Table of minimum direct gaps for crystals that contain antimony

For 9 crystals that contain antimony we computed the minimum direct gaps at the HSEsol level in VASP. The results are given in the following table. The geometries come from an earlier relaxation with r2SCAN. The mean atomic mass column is derived from the formula alone and is not part of the computed results.

```
crystal      structure  minimum direct gap (eV)  mean atomic mass (u)
RbSbF6             R-3                     7.60                  40.2
B3SbAs2           P3m1                     2.28                  50.7
Al8SbAs7            Pm                     1.93                  53.9
BSb           wurtzite                     1.95                  66.3
AlGa3SbAs3        Pmm2                     1.09                  72.8
BaMnSbF         P4/nmm                     1.61                  83.3
Ga4Sb3P           Pmm2                     0.65                  84.4
LaZnSbO         P4/nmm                     0.64                  85.5
CsSb        P2_12_12_1                     1.07                 127.3
```

The minimum direct gap is largest for RbSbF6 (7.60 eV) and smallest for LaZnSbO (0.64 eV). There is a tendency for a higher mean atomic mass to come with a smaller minimum direct gap, with some exceptions. The trend does not hold for BSb and Al8SbAs7. The mean atomic mass is 66.3 u for BSb and 53.9 u for Al8SbAs7, while the minimum direct gap is 1.95 eV for BSb, which is larger than the 1.93 eV of Al8SbAs7.